### Crystals of space group P4/mbm and their calculated volume per atom and density

Listed here are 10 crystals of space group P4/mbm with their volume per atom and density, calculated at the PBE level using the unnamed code. Unlike the other columns, the mean atomic mass was not calculated but derived from the formula of each crystal.

| crystal | mean atomic mass (u) | volume per atom (Å³) | density (g/cm³) |
|---|---|---|---|
| Ca | 40 | 49.95 | 1.3 |
| Ba3O2 | 89 | 30.63 | 4.8 |
| BaCa2P2 | 56 | 27.15 | 3.4 |
| Ta2Sn3 | 144 | 21.86 | 10.9 |
| GaP2 | 44 | 18.54 | 3.9 |
| Al2P3 | 29 | 15.60 | 3.1 |
| SiGe2N2 | 40 | 14.40 | 4.6 |
| Si2B3 | 18 | 10.26 | 2.9 |
| AlH3 | 8 | 9.54 | 1.3 |
| Ta2H3 | 73 | 9.49 | 12.8 |

A higher density usually goes together with a higher mean atomic mass in this table. Compared with BaCa2P2, SiGe2N2 has a higher density, 4.6 g/cm³ against 3.4 g/cm³. Its mean atomic mass, however, is lower: 40 u for SiGe2N2 and 56 u for BaCa2P2. BaCa2P2 is the less dense of the two even though its atoms are heavier. The reason is that they take up more room, with a volume per atom of 27.15 Å³ against 14.40 Å³ for SiGe2N2.